Calculated mean nearest-neighbour distance and work function of films that contain aluminium

For 8 films that contain aluminium, the table gives the mean nearest-neighbour distance and work function as calculated with PBE in VASP 6.6.1.

```json
[
  {"crystal": "Li5Mg6Al9(100)", "crystal structure": "–", "film": "10 Å, Mg at the surface", "mean nearest-neighbour distance (Å)": 2.7989, "work function (eV)": 3.82},
  {"crystal": "Al3In(0001)", "crystal structure": "P6_3/mmc", "film": "12.8 Å", "mean nearest-neighbour distance (Å)": 2.8702, "work function (eV)": 3.95},
  {"crystal": "Ti2Al(11-20)", "crystal structure": "–", "film": "9 Å, Al at the surface", "mean nearest-neighbour distance (Å)": 2.7943, "work function (eV)": 4.27},
  {"crystal": "TiAlMo2(001)", "crystal structure": "–", "film": "10 Å, Al at the surface", "mean nearest-neighbour distance (Å)": 2.6568, "work function (eV)": 4.42},
  {"crystal": "TiAl3(100)", "crystal structure": "I4/mmm", "film": "5.8 Å", "mean nearest-neighbour distance (Å)": 2.7234, "work function (eV)": 4.42},
  {"crystal": "Al3Rh(110)", "crystal structure": "P4/mmm", "film": "6.1 Å", "mean nearest-neighbour distance (Å)": 2.6156, "work function (eV)": 4.50},
  {"crystal": "TiAlRe2(010)", "crystal structure": "–", "film": "9 Å, Al at the surface", "mean nearest-neighbour distance (Å)": 2.6225, "work function (eV)": 4.59},
  {"crystal": "Al2PtRh(110)", "crystal structure": "P4/mmm", "film": "11.0 Å", "mean nearest-neighbour distance (Å)": 2.5603, "work function (eV)": 4.80}
]
```

The table shows a tendency for mean nearest-neighbour distance to fall where work function rises. The tendency does not hold for Al3In(0001) and Li5Mg6Al9(100). With 3.95 eV against 3.82 eV, Al3In(0001) has the larger work function, yet its mean nearest-neighbour distance (2.8702 Å) is larger than that of Li5Mg6Al9(100) (2.7989 Å). For work function, the values run between 3.82 eV for Li5Mg6Al9(100) and 4.80 eV for Al2PtRh(110).